**Films with (100) faces, band gap, electron affinity and ionisation energy from calculation**

For 6 films with (100) faces, band gap, electron affinity and ionisation energy were computed at the vdW-DF level using SIESTA and are summarized in the table. Geometries were taken from a preceding PBE relaxation.

| crystal | crystal structure | film | band gap (eV) | electron affinity (eV) | ionisation energy (eV) |
|---|---|---|---|---|---|
| Al5As2N3(100) | I-4m2 | 3.5 Å | 0.379 | 3.368 | 3.75 |
| Al6Ga4Sb5As5(100) | – | 8 Å, Sb at the surface | 0.764 | 3.786 | 4.55 |
| Sn2SeS(100) | Pmn2_1 | 4.1 Å | 0.957 | 3.989 | 4.95 |
| Al3Ga2As5(100) | – | 8 Å, As at the surface | 1.353 | 3.910 | 5.26 |
| Al6Ga4As5P5(100) | – | 8 Å, P at the surface | 1.424 | 4.014 | 5.44 |
| AlGaO3(100) | C2/m | 17.7 Å | 3.103 | 3.925 | 7.03 |

A larger electron affinity is mostly accompanied by a larger band gap. Compared with Al3Ga2As5(100), Sn2SeS(100) has a larger electron affinity (3.989 eV against 3.910 eV), while its band gap is smaller (0.957 eV against 1.353 eV). Electron affinity is almost the same for Al3Ga2As5(100) and AlGaO3(100) (3.910 eV, 3.925 eV), whereas their band gap values are 1.353 eV and 3.103 eV. Among the listed crystals, electron affinity is largest for Al6Ga4As5P5(100) (4.014 eV) and smallest for Al5As2N3(100) (3.368 eV).